### On the bulk modulus and elastic constant C44 of crystals that contain selenium

For 16 crystals that contain selenium I calculated the bulk modulus and elastic constant C44 with MACE-MPA-0+D3(BJ), using MACE, and the following table sets out the results.

| crystal | bulk modulus (GPa) | C44 (GPa) |
|---|---|---|
| Zn3Be2Se2S3 (R3m) | 79 | 29.1 |
| MgSe (zinc blende) | 53 | 26.2 |
| SbAsTe2Se (R3m) | 25 | 21.2 |
| P2Te2Se (R-3m) | 38 | 20.3 |
| Zn4TeSe3 (R3m) | 59 | 19.4 |
| BiSbSe3 (R3m) | 36 | 18.9 |
| Bi3SbSe6 (R-3m) | 37 | 17.6 |
| ScSiSe3 (R-3) | 35 | 15.8 |
| WMoSe4 (P-6m2) | 61 | 15.7 |
| Hf2Se3S (P-3m1) | 38 | 15.4 |
| MgZnSe2 (P3m1) | 55 | 14.7 |
| InAgSe2 (P-4m2) | 47 | 13.4 |
| Mg2Zn4Te3Se3 (P3m1) | 49 | 13.2 |
| Al2SeS (R3m) | 37 | 13.0 |
| MoTeSe (P-6m2) | 48 | 12.1 |
| ZrHf2Se5S (P3m1) | 32 | 10.6 |

Of the crystals in the table, Zn3Be2Se2S3 has the highest bulk modulus (79 GPa) and SbAsTe2Se the lowest (25 GPa). I can make out no clear relation between elastic constant C44 and bulk modulus in this table.